We calculated the density, net spin moment per atom and volume per atom of 7 crystals of space group R3m with r2SCAN in the unnamed plane-wave code. The results are collected in the table below.

```
crystal     density (g/cm³)  net moment per atom (μB)  volume per atom (Å³)
Ni4PdPt2               13.4                     0.621                 13.00
Co3Ni3Ir               11.3                     1.205                 11.44
CoNi3Pd4               10.5                     0.719                 13.10
Co3Ni3Ru                9.5                     1.207                 11.28
HfVSiC                  8.2                     0.216                 13.62
MnInAsSe                4.9                     1.250                 27.18
Al4CoAs4Se              4.0                     0.300                 22.68
```

The largest volume per atom in the table belongs to MnInAsSe (27.18 Å³), and the smallest to Co3Ni3Ru (11.28 Å³). Crystals with a higher density mostly have a smaller volume per atom. This is a tendency, not a strict rule. Ni4PdPt2 and Co3Ni3Ru do not follow this tendency. Ni4PdPt2 has the higher density (13.4 g/cm³ against 9.5 g/cm³), but its volume per atom is larger (13.00 Å³ against 11.28 Å³). Why is Ni4PdPt2 denser than Co3Ni3Ru? Its atoms are heavier on average, with a mean atomic mass of 104.48 u compared with 64.85 u. Since density is the mean atomic mass divided by the volume per atom, this outweighs the larger volume per atom of Ni4PdPt2.